Point defects in crystals that contain selenium and their maximum atomic spin moment, maximum gap near the Fermi level and distance to the site's neighbours

Below are the maximum atomic spin moment, maximum gap near the Fermi level and distance to the site's neighbours of 19 point defects in crystals that contain selenium. All values come from PBEsol calculations run in the unnamed plane-wave code.

```
crystal,crystal structure,defect,max. spin moment of an atom (μB),max. gap near the Fermi level (eV),mean distance to neighbours (Å)
Li2In2SeS3,C2,8.33% P,0.395,1.2,2.5447
CdSe,wurtzite,25% Ti,1.463,1.0,2.5414
GeAsSe,–,"Ga-doped, sheet, cell of 24 atoms",0.056,1.8,2.4527
Cs2NbCuSe4,Fddd,25% Zn,0.271,1.5,2.4367
SiSnSe2S2,C2,25% Cl,0.145,0.8,2.6017
MgSe,zinc blende,"Ni-doped, cell of 54 atoms",1.235,1.3,2.3924
CaSeO4,I4_1/a,"N-doped, cell of 24 atoms",0.520,2.0,1.7388
Zn4SeS3,P-43m,"Ga-doped, cell of 32 atoms",0.175,1.4,2.4672
Na4SeSO8,F222,"N-doped, cell of 28 atoms",0.510,2.7,1.7296
Sr5TeSe4,I4/m,"As-doped, cell of 40 atoms",0.472,1.5,3.1432
MoSe2,–,"4.17% P, sheet",0.110,1.5,2.4060
NaCrSe2,R-3m,"Te-doped, cell of 28 atoms",2.829,0.7,2.6772
WTeSe,–,"Sb-doped, sheet, cell of 36 atoms",0.076,0.3,2.8231
Gd2SeO2,P-3m1,16.7% F,6.691,1.5,2.4139
MoSeS,–,"P-doped, sheet, cell of 36 atoms",0.200,1.2,2.3828
Mg2Cd3Se5,I-4m2,"Bi-doped, cell of 50 atoms",0.249,0.6,2.8201
Mg2ZnSe2S,Cmc2_1,"Cu-doped, cell of 48 atoms",0.317,2.1,2.3413
Na2H6SeSO10,P1,"Pb-doped, cell of 40 atoms",0.216,2.1,2.5949
In2Se3,–,"As-doped, sheet, cell of 30 atoms",0.278,0.7,2.6985
```

Here, distance to the site's neighbours seems unrelated to maximum atomic spin moment. The 4 crystals that contain oxygen have a mean maximum atomic spin moment of 1.984 μB, and the others one of 0.551 μB. For maximum atomic spin moment, the range runs from 0.056 μB for Ga-doped GeAsSe up to 6.691 μB for Gd2SeO2 with 16.7% F.